Table of band gap, surface energy and work function for films that contain arsenic

For 11 films that contain arsenic, the band gap, surface energy and work function were calculated with PBEsol, using GPAW 26.7.0, and are given in the following table.

```
crystal	crystal structure	film	band gap (eV)	surface energy (J/m²)	work function (eV)
NbSiAs(100)	P4/nmm	5.2 Å	0.000	2.2	4.596
SrAg2As2(100)	P4/nmm	6.6 Å	0.000	0.8	4.206
In3Sb2As(10-10)	P-3m1	10.6 Å	0.000	0.6	4.340
GaNi2As(100)	Pmn2_1	3.4 Å	0.000	1.3	4.582
Co2AsI(11-20)	P-6m2	10.8 Å	0.000	0.6	4.568
NiAs(11-20)	NiAs type	7.2 Å	0.000	1.2	4.989
TiWAsP(010)	Imm2	5.0 Å	0.000	2.4	4.446
AlAs(11-20)	NiAs type	7.5 Å	0.000	0.6	5.388
ZrRuAs(10-10)	P-62m	22.7 Å	0.000	2.3	3.734
BaPtAs(001)	P2_13	6.7 Å	0.000	0.8	3.390
CeNi2As2(100)	I4/mmm	8.0 Å	0.000	1.4	4.161
```

Within this table, the surface energy and the work function show no clear relation.